# Crystals of space group I-4m2 and their minimum optical phonon frequency, maximum zone-centre phonon frequency without LO shift and mean nearest-neighbour distance

For 8 crystals of space group I-4m2 we compute the minimum optical phonon frequency, maximum zone-centre phonon frequency without LO shift and mean nearest-neighbour distance with PBEsol, using CP2K, and collect the results in the table below. The formula of each crystal fixes its mean atomic mass, so this column is not a computed result.

\begin{tabular}{lrrrr}
\hline
crystal & min. optical phonon at Γ (cm⁻¹) & max. phonon at Γ, no LO shift (cm⁻¹) & mean nearest-neighbour distance (Å) & mean atomic mass (u) \\
\hline
GeBiSbSe4 & -84 & 142 & 2.83 & 103 \\
GeBiSbS4 & -119 & 225 & 2.70 & 76 \\
AlGa2As3 & 51 & 370 & 2.47 & 65 \\
SiGe9 & 59 & 378 & 2.47 & 68 \\
SrLiGaP2 & 83 & 443 & 2.62 & 45 \\
Si5Ge & 105 & 492 & 2.37 & 36 \\
YTaO4 & -45 & 712 & 2.00 & 56 \\
WSiO4 & 210 & 819 & 1.82 & 46 \\
\hline
\end{tabular}

GeBiSbSe4 shows the largest mean nearest-neighbour distance in the table (2.83 Å), while WSiO4 shows the smallest (1.82 Å). A larger mean nearest-neighbour distance tends to go with a lower maximum zone-centre phonon frequency without LO shift in this table. One exception concerns SrLiGaP2 and AlGa2As3: SrLiGaP2 has the larger mean nearest-neighbour distance, 2.62 Å compared with 2.47 Å, but its maximum zone-centre phonon frequency without LO shift, 443 cm⁻¹, is higher than the 370 cm⁻¹ of AlGa2As3.

We follow the usual convention and print imaginary phonon frequencies as negative values. Any such value tells us that the structure is unstable as it stands. Calculations of this kind do not show whether all of these crystals can be made. Some of them exist only on paper.